The following values are calculated, not measured: maximum atomic spin moment, lattice parameter a and band gap on the k-point mesh for 13 crystals of space group Imma that contain oxygen, obtained with PBE+U in VASP. Zero stands for any gap under 0.1 eV.

```
crystal     max. spin moment of an atom (μB)  a (Å)  gap on the k-point mesh (eV)
ZnCrNiO4                                2.74  5.903                          0.00
Y2CrMoO7                                2.98  7.202                          0.89
Li2CrNiO4                               2.65  5.853                          0.00
Co2NiO4                                 2.55  5.750                          0.00
MnCu2O4                                 4.00  5.643                          0.00
MnAlTl2O4                               4.58  6.332                          0.00
MnCo3Ge2O8                              4.60  6.000                          1.00
MnNiAgO4                                3.27  5.933                          0.00
LiVCoO4                                 2.69  5.875                          2.14
VMnAlO4                                 4.57  5.847                          1.93
CoNiSnO4                                2.70  6.072                          1.05
La2MnSbO7                               3.97  7.375                          0.16
HfVCuO4                                 1.89  6.175                          0.72
```

At the upper end of the lattice parameter a values is La2MnSbO7 with 7.375 Å. At the lower end is MnCu2O4 with 5.643 Å. In this set of crystals, the band gap on the k-point mesh and the lattice parameter a do not appear to be related in any clear way.